The band gap, mean nearest-neighbour distance and work function below are computed values. We got them with PBEsol in the unnamed plane-wave code, for 19 films that contain oxygen.

```
crystal            crystal structure                     film  band gap (eV)  mean nearest-neighbour distance (Å)  work function (eV)
VMnO4(100)                      Cmmm                    6.3 Å            0.0                                1.802                 6.2
VO2(100)                      rutile                    9.1 Å            0.0                                1.825                 5.7
IrO2(110)                       Pa-3                    3.4 Å            0.0                                1.885                 5.1
MgZnO2(100)                     Cmmm                    7.8 Å            0.0                                1.895                 6.0
TiIrO4(010)                     Cmmm                   12.9 Å            0.0                                1.933                 5.8
TiTa2NbO8(010)                  Imm2                    3.4 Å            0.0                                1.949                 5.1
Ti9Se4O14(110)                     –  12 Å, Se at the surface            0.0                                1.957                 4.4
Ca2CuO3(100)                    Immm                    4.8 Å            0.0                                1.975                 3.5
YWO4(010)                       Cmmm                   10.3 Å            0.0                                1.993                 3.7
Mg3Zn2O5(100)                   C2/m                   12.9 Å            0.0                                2.007                 5.1
Mg4NiO5(100)                    C2/m                   12.8 Å            0.0                                2.012                 4.2
Ti9Se2O7(10-11)                    –   7 Å, Se at the surface            0.0                                2.024                 4.5
Sr2NbRuO6(100)                  I4/m                    8.4 Å            0.0                                2.042                 4.0
LaTiO3(100)                     Pnma                   11.2 Å            0.0                                2.044                 2.7
Ti4CO(110)                    I4_1md                    7.4 Å            0.0                                2.050                 3.3
Ba2CuO3(100)                    Immm                    5.6 Å            0.0                                2.105                 2.9
ZrO(10-11)                     P-62m                    7.8 Å            0.0                                2.111                 3.3
Mg5Zn10Te9O6(100)                  –   11 Å, O at the surface            0.0                                2.187                 4.4
EuO(110)                   rock salt                    7.0 Å            0.0                                2.310                 2.4
```

Put the mean nearest-neighbour distance next to the work function. Mostly, when one goes up, the other goes down. But look at Mg5Zn10Te9O6(100) and Ca2CuO3(100). Mg5Zn10Te9O6(100) has the larger mean nearest-neighbour distance, 2.187 Å against 1.975 Å. Yet its work function is larger: 4.4 eV against 3.5 eV. Ti9Se2O7(10-11) and LaTiO3(100) have nearly equal mean nearest-neighbour distances, 2.024 Å and 2.044 Å. Their work functions differ clearly, 4.5 eV and 2.7 eV.